Films that contain germanium: minimum direct gap, ionisation energy and electron affinity

The table lists minimum direct gap, ionisation energy and electron affinity for 12 films that contain germanium, calculated with PBE in Quantum ESPRESSO. Relaxation of the structures had been done earlier, with PBEsol.

| crystal | crystal structure | film | minimum direct gap (eV) | ionisation energy (eV) | electron affinity (eV) |
|---|---|---|---|---|---|
| GeSnO4(010) | Cmmm | 9.8 Å | 1.014 | 7.140 | 6.167 |
| Si2Ge2AsN3O2(100) | – | 10 Å, As at the surface | 1.464 | 5.275 | 3.814 |
| Si3GeSn2(100) | I-4m2 | 8.3 Å, H-capped | 0.885 | 4.498 | 3.613 |
| Sc2GeTe3Se(100) | Imm2 | 8.6 Å | 0.547 | 4.547 | 4.165 |
| GeSnPCl(11-20) | R3m | 7.8 Å | 0.553 | 4.630 | 4.153 |
| SiGe(10-10) | wurtzite | 6.8 Å, H-capped | 1.075 | 4.547 | 3.490 |
| ZnGeN2(100) | Pna2_1 | 8.2 Å | 1.251 | 5.504 | 4.300 |
| HfGeO4(100) | Cmmm | 6.5 Å | 1.811 | 8.052 | 6.241 |
| GeO2(101) | rutile | 9.7 Å | 1.766 | 7.328 | 5.561 |
| HgGeSe2(100) | Pmn2_1 | 3.9 Å | 0.593 | 5.487 | 5.227 |
| ZrGeO4(100) | I-4m2 | 3.8 Å | 3.409 | 7.732 | 4.415 |
| Mg4Be2Ge3(111) | – | 11 Å, Be at the surface | 0.646 | 4.867 | 4.534 |

- No crystal in the table exceeds ZrGeO4(100) in minimum direct gap (3.409 eV), and none falls below Sc2GeTe3Se(100) (0.547 eV).
- On the whole, the minimum direct gap is larger for crystals whose ionisation energy is higher.
- An exception: HgGeSe2(100) has a higher ionisation energy than SiGe(10-10) (5.487 eV against 4.547 eV), yet its minimum direct gap is smaller (0.593 eV against 1.075 eV).
- Crystals that contain oxygen (5 in the table) average 1.893 eV in minimum direct gap, while the others average 0.793 eV.